Calculated electron affinity, mean nearest-neighbour distance, minimum direct gap and ionisation energy of films with (100) faces

This table collects calculated electron affinity, mean nearest-neighbour distance, minimum direct gap and ionisation energy for 7 films with (100) faces, obtained with PBE in VASP.

| crystal | crystal structure | film | electron affinity (eV) | mean nearest-neighbour distance (Å) | minimum direct gap (eV) | ionisation energy (eV) |
|---|---|---|---|---|---|---|
| Al2O3(100) | – | 12 Å, Al at the surface | 2.643 | 1.80 | 4.392 | 6.910 |
| AlGa2P2N(100) | Imm2 | 7.3 Å | 4.670 | 2.13 | 0.461 | 5.131 |
| In5As4P(100) | I-4m2 | 4.3 Å | 3.676 | 2.60 | 1.447 | 5.123 |
| Ga3SbAsP(100) | Imm2 | 4.1 Å | 3.877 | 2.41 | 0.846 | 4.718 |
| BaLaGaO4(100) | I4mm | 9.9 Å | 2.310 | 2.14 | 2.047 | 4.358 |
| Na2Ag2TeO(100) | Cmm2 | 12.2 Å | 3.117 | 2.23 | 1.218 | 4.319 |
| Sc4InN5(100) | I4/m | 10.8 Å | 2.698 | 2.16 | 1.184 | 3.857 |

The largest minimum direct gap in the table belongs to Al2O3(100), at 4.392 eV, and the smallest to AlGa2P2N(100), at 0.461 eV. A larger electron affinity mostly goes with a smaller minimum direct gap in this table. In5As4P(100) and Sc4InN5(100) are one exception to this tendency: In5As4P(100) has the larger electron affinity (3.676 eV against 2.698 eV), yet its minimum direct gap is larger (1.447 eV against 1.184 eV). The 3 crystals that contain oxygen have a mean minimum direct gap of 2.552 eV. The others have a mean minimum direct gap of 0.985 eV.